# Computed Fermi velocity, mean nearest-neighbour distance and formation energy of crystals of three elements

Below are calculated Fermi velocity, mean nearest-neighbour distance and formation energy for 13 crystals of three elements. The calculations used HSE06 and ran in the unnamed plane-wave code.

| crystal | mean Fermi velocity (×10⁵ m/s) | mean nearest-neighbour distance (Å) | formation energy (eV/atom) |
|---|---|---|---|
| TaWN2 (P3m1) | 3.19 | 1.95 | -0.31 |
| WMoN2 (P3m1) | 4.09 | 1.97 | 0.01 |
| V2GaC (R3m) | 4.23 | 2.17 | -0.63 |
| Ta2GaC (R3m) | 6.43 | 2.33 | -0.65 |
| Nb2GaC (R3m) | 5.73 | 2.33 | -0.68 |
| Al2CoIr (Heusler) | 4.19 | 2.52 | -0.83 |
| Al2RhIr (Heusler) | 5.90 | 2.58 | -1.26 |
| BaZn2Ni (R3m) | 5.44 | 2.66 | -0.18 |
| CuRuMo2 (Cmmm) | 6.06 | 2.67 | 0.21 |
| LaAlGa (P-6m2) | 5.97 | 2.80 | -0.71 |
| LiInSn (half-Heusler) | 12.48 | 2.81 | -0.12 |
| MgScAu2 (Heusler) | 8.93 | 2.89 | -0.76 |
| MgScAg2 (Heusler) | 6.48 | 2.92 | -0.27 |

At the top for Fermi velocity stands LiInSn, with 12.48 ×10⁵ m/s. At the bottom stands TaWN2, with 3.19 ×10⁵ m/s. In most cases, the crystal with the higher Fermi velocity also has the larger mean nearest-neighbour distance. Not every crystal fits. Ta2GaC has a higher Fermi velocity than BaZn2Ni, 6.43 ×10⁵ m/s against 5.44 ×10⁵ m/s. Yet its mean nearest-neighbour distance is smaller, 2.33 Å against 2.66 Å. The same happens with LiInSn and MgScAg2. Of the two, LiInSn has the higher Fermi velocity (12.48 ×10⁵ m/s against 6.48 ×10⁵ m/s). Its mean nearest-neighbour distance, though, is smaller: 2.81 Å against 2.92 Å. Look at V2GaC 4.23 ×10⁵ m/s, Nb2GaC 5.73 ×10⁵ m/s, Ta2GaC 6.43 ×10⁵ m/s. Only one element changes, down a single group, and the Fermi velocity goes up every time. By Fermi velocity, Ta2GaC and MgScAg2 are almost twins, at 6.43 ×10⁵ m/s and 6.48 ×10⁵ m/s. By mean nearest-neighbour distance they are not. It is 2.33 Å for Ta2GaC and 2.92 Å for MgScAg2.